Calculated gap between filled and empty levels, maximum atomic spin moment, outward shift of the neighbours and maximum shift of a host atom for germanium vacancies in crystals that contain oxygen

This record gives calculated gap between filled and empty levels, maximum atomic spin moment, outward shift of the neighbours and maximum shift of a host atom for 7 germanium vacancies in crystals that contain oxygen. The calculations were run in Quantum ESPRESSO with PBEsol.

```
crystal    crystal structure                                      defect  gap between filled and empty levels (eV)  max. spin moment of an atom (μB)  mean outward shift of neighbours (Å)  max. shift of a host atom (Å)
Mg2SiGeO6                 R3                Ge vacancy, cell of 39 atoms                                      0.00                             0.451                                 0.193                           0.33
GeO2                    Pbcn                Ge vacancy, cell of 23 atoms                                      0.00                             0.495                                 0.078                           0.15
TiGeO4                  Cmmm                Ge vacancy, cell of 23 atoms                                      0.13                             0.828                                 0.200                           0.49
Si2GeO6                   C2                Ge vacancy, cell of 35 atoms                                      0.30                             0.699                                -0.150                           0.32
SiGeO4                  P2_1                Ge vacancy, cell of 23 atoms                                      1.13                             0.755                                -0.356                           0.92
GeSnO4                  Pnc2                Ge vacancy, cell of 23 atoms                                      0.03                             0.473                                 0.095                           0.30
ZrGe3O8                 Pmmm  Ge vacancy (site 3 of 3), cell of 35 atoms                                      0.00                             0.618                                 0.181                           0.64
```

The 3 crystals that contain silicon had a mean gap between filled and empty levels of 0.48 eV, the others one of 0.04 eV. A larger maximum atomic spin moment mostly went together with a larger gap between filled and empty levels. The trend did not hold for the Ge vacancy in ZrGe3O8 compared with the Ge vacancy in GeSnO4. Although the Ge vacancy in ZrGe3O8 had the larger maximum atomic spin moment (0.618 μB versus 0.473 μB), its gap between filled and empty levels (0.00 eV) was smaller than that of the Ge vacancy in GeSnO4 (0.03 eV).